# Comparing density, shear modulus and volume per atom among crystals that contain bismuth

Here we look at 10 crystals that contain bismuth. Their density, shear modulus and volume per atom, as listed below, are results of calculations with PET-OMat-S, performed in UPET.

```json
[
  {"crystal": "Li2BiSbO6", "structure": "P4/m", "density (g/cm³)": 5.9, "shear modulus (GPa)": 58, "volume per atom (Å³)": 12.5},
  {"crystal": "ScRuBi2O6", "structure": "R3", "density (g/cm³)": 8.2, "shear modulus (GPa)": 44, "volume per atom (Å³)": 13.4},
  {"crystal": "Al2Ni4BiSb", "structure": "Pm", "density (g/cm³)": 8.4, "shear modulus (GPa)": 40, "volume per atom (Å³)": 15.3},
  {"crystal": "Ni2BiAsP2", "structure": "P2_1", "density (g/cm³)": 7.7, "shear modulus (GPa)": 46, "volume per atom (Å³)": 16.6},
  {"crystal": "Li4CuAgBi2", "structure": "R3m", "density (g/cm³)": 6.8, "shear modulus (GPa)": 15, "volume per atom (Å³)": 18.7},
  {"crystal": "Ag4AuBi", "structure": "C2", "density (g/cm³)": 11.6, "shear modulus (GPa)": 17, "volume per atom (Å³)": 20.0},
  {"crystal": "Ca3Zn6BiAs3P2", "structure": "P31m", "density (g/cm³)": 5.1, "shear modulus (GPa)": 30, "volume per atom (Å³)": 21.8},
  {"crystal": "AuBi", "structure": "NiAs type", "density (g/cm³)": 12.8, "shear modulus (GPa)": 6, "volume per atom (Å³)": 26.3},
  {"crystal": "Al3InBi3As", "structure": "Cm", "density (g/cm³)": 5.8, "shear modulus (GPa)": 21, "volume per atom (Å³)": 32.2},
  {"crystal": "PbBi", "structure": "rock salt", "density (g/cm³)": 10.0, "shear modulus (GPa)": 14, "volume per atom (Å³)": 34.5}
]
```

Of the crystals in the table, Li2BiSbO6 has the highest shear modulus, 58 GPa, and AuBi has the lowest, 6 GPa. There is a general tendency for the shear modulus to be lower where the volume per atom is larger. The trend does not hold for Ca3Zn6BiAs3P2 and Li4CuAgBi2. Although the volume per atom of Ca3Zn6BiAs3P2 is larger (21.8 Å³ compared with 18.7 Å³), its shear modulus of 30 GPa is higher than the 15 GPa of Li4CuAgBi2.